Computed outward shift of the neighbours and density of states near the Fermi level for a set of germanium vacancies

This table collects the calculated outward shift of the neighbours and density of states near the Fermi level of 9 germanium vacancies. GPAW 26.7.0 serves for all calculations, which use PBEsol.

```
crystal      crystal structure                                                defect  mean outward shift of neighbours (Å)  DOS within 0.4 eV of the Fermi level (states/eV per atom)
ZrGeSb                  P4/nmm                          Ge vacancy, cell of 23 atoms                                -0.005                                                      0.408
Si4Ge3Sn                  P3m1           Ge vacancy (next to 4 Si), cell of 31 atoms                                -0.182                                                      0.195
Si2GeC                      Pm            Ge vacancy (site 3 of 3), cell of 23 atoms                                -0.253                                                      0.171
Si4Ge3C                    R3m            Ge vacancy (site 2 of 3), cell of 31 atoms                                -0.275                                                      0.211
Si5Ge4Sn3C4               P3m1            Ge vacancy (site 4 of 4), cell of 47 atoms                                -0.362                                                      0.125
SiGe2Pb                  P-4m2                          Ge vacancy, cell of 31 atoms                                -0.410                                                      0.297
Ge7C                     P-43m           Ge vacancy (next to 4 Ge), cell of 31 atoms                                -0.411                                                      0.276
SiGe7                       R3            Ge vacancy (site 2 of 3), cell of 31 atoms                                -0.488                                                      0.223
SiGe2Sn                    R3m  Ge vacancy (next to 3 Si and 1 Sn), cell of 27 atoms                                -0.510                                                      0.239
```

Of all entries, the Ge vacancy in ZrGeSb shows the highest density of states near the Fermi level, at 0.408 states/eV per atom, while the Ge vacancy in Si5Ge4Sn3C4 shows the lowest density of states near the Fermi level, at 0.125 states/eV per atom. Across the table, the outward shift of the neighbours gives no clear indication of the density of states near the Fermi level. Averaged over the 3 crystals that contain tin, the density of states near the Fermi level is 0.186 states/eV per atom. The other crystals give a mean of 0.264 states/eV per atom.